Below are the shear modulus and Poisson's ratio of 7 crystals of space group I-42d that contain carbon. None of these numbers are measured. They come from PBEsol calculations done in Quantum ESPRESSO.

| crystal | shear modulus (GPa) | Poisson's ratio |
|---|---|---|
| B2CS | 218.3 | 0.13 |
| B2SeC | 184.8 | 0.15 |
| CO2 | 127.0 | 0.17 |
| B2TeC | 144.0 | 0.17 |
| Al2CS | 67.1 | 0.26 |
| Al2TeC | 52.9 | 0.26 |
| Al2CO | 78.0 | 0.29 |

The Poisson's ratio is highest for Al2CO, with 0.29, and lowest for B2CS, with 0.13. In most cases, a crystal whose Poisson's ratio is higher has a shear modulus that is lower.

An example that does not fit is Al2CO against Al2TeC: 0.29 against 0.26 in Poisson's ratio, but 78.0 GPa against 52.9 GPa in shear modulus, so the shear modulus of Al2CO is higher. Splitting the table helps here: the 3 crystals that contain aluminium average 0.27 in Poisson's ratio, the others 0.15.